Summary of mean nearest-neighbour distance and surface energy for films with (111) faces

Listed are 8 films with (111) faces with their mean nearest-neighbour distance and surface energy, as calculated by EAM in LAMMPS 22 Jul 2025.

```
crystal     crystal structure    film  mean nearest-neighbour distance (Å)  surface energy (J/m²)
TaAg3(111)         Cu3Au type   9.6 Å                                2.727                    0.8
AgAu3(111)         Cu3Au type   9.4 Å                                2.788                    0.9
Ag(111)                   fcc  11.7 Å                                2.871                    0.6
Cu3Au(111)         Cu3Au type   8.8 Å                                2.570                    1.3
AgPt3(111)         Cu3Au type   4.5 Å                                2.618                    1.8
Au(111)                   fcc  14.1 Å                                2.829                    0.8
AuPt3(111)         Cu3Au type   6.9 Å                                2.710                    1.7
CoPd3(111)         Cu3Au type   4.5 Å                                2.590                    1.6
```

The surface energy and the mean nearest-neighbour distance tend to move in opposite directions, a higher surface energy usually being accompanied by a smaller mean nearest-neighbour distance. The tendency does not hold for AgPt3(111) compared with Cu3Au(111). With surface energy values of 1.8 J/m² and 1.3 J/m², their mean nearest-neighbour distances are 2.618 Å and 2.570 Å, so the mean nearest-neighbour distance of AgPt3(111) is larger.